## Crystals that contain niobium: calculated volume per atom and density

Calculated volume per atom and density are given below for 17 crystals that contain niobium. All values were obtained with optB86b-vdW using VASP 6.6.1.

\begin{tabular}{lrr}
\hline
crystal & volume per atom (Å³) & density (g/cm³) \\
\hline
TaNbTe8 (P422) & 29.4 & 7.3 \\
SrNbSbS6 (P312) & 25.3 & 3.6 \\
NbTeS (P-6m2) & 22.5 & 6.2 \\
NbAs (I4\_1md) & 17.7 & 7.9 \\
Nb3GeSnC3 (P3m1) & 17.1 & 6.1 \\
Nb3W5 (Im-3m) & 16.5 & 15.1 \\
TaNb4P5 (C2/m) & 16.4 & 7.2 \\
Ta2Nb2AsP3 (C2) & 16.2 & 9.2 \\
KNbO3 (R-3) & 15.1 & 3.9 \\
HfNbC (Cm) & 15.0 & 10.5 \\
Nb2GaC (R-3m) & 14.5 & 7.7 \\
Nb2C (CdI2 type) & 14.1 & 7.7 \\
TaNbC (P-3m1) & 13.9 & 11.4 \\
NbAlFe2 (Heusler) & 12.8 & 7.5 \\
NbSiC2 (P3m1) & 12.2 & 4.9 \\
ZrNbN2 (P4/mmm) & 11.4 & 7.7 \\
Ti2NbMoC4 (P2/m) & 10.4 & 6.6 \\
\hline
\end{tabular}

Knowing the density of a crystal in this set gives little indication of its volume per atom. To obtain the density, divide the mean atomic mass by the volume per atom. If these are in u and Å³, multiply by 1.6605 to express it in g/cm³. Although the density is nearly equal for TaNbTe8 and TaNb4P5 (7.3 g/cm³ against 7.2 g/cm³), their volume per atom differs markedly: 29.4 Å³ against 16.4 Å³.